For 9 oxygen vacancies, the outward shift of the neighbours and gap between filled and empty levels were calculated with PBE. The program used was VASP. The table below shows the results.

```
crystal     crystal structure                                               defect  mean outward shift of neighbours (Å)  gap between filled and empty levels (eV)
SiO2                       C2            O vacancy (site 2 of 8), cell of 23 atoms                                -0.238                                      4.87
Na2MgSiO4                  Pc            O vacancy (site 2 of 4), cell of 31 atoms                                -0.126                                      2.76
Ga3InO6                    Cm            O vacancy (site 3 of 6), cell of 29 atoms                                -0.031                                      1.59
NaLiTaNbO6                 C2            O vacancy (site 2 of 3), cell of 29 atoms                                 0.045                                      0.98
MgZn3O4                  P3m1            O vacancy (site 2 of 4), cell of 31 atoms                                -0.064                                      0.90
GeSn3O8                  P2/m            O vacancy (site 1 of 4), cell of 23 atoms                                -0.016                                      0.28
CrBiO3                    R32            O vacancy (6-fold site), cell of 29 atoms                                -0.093                                      0.02
NbAlPb2O6              P4/mmm  O vacancy (next to 1 Al and 1 Nb), cell of 29 atoms                                 0.102                                      0.00
Tl2O3                    R-3c                          O vacancy, cell of 29 atoms                                 0.029                                      0.00
```

In general, the gap between filled and empty levels is smaller where the outward shift of the neighbours is larger, although there are exceptions. Compare the O vacancy in NaLiTaNbO6 and the O vacancy in CrBiO3. The O vacancy in NaLiTaNbO6 has the larger outward shift of the neighbours, 0.045 Å against -0.093 Å. Its gap between filled and empty levels, however, is larger: 0.98 eV against 0.02 eV.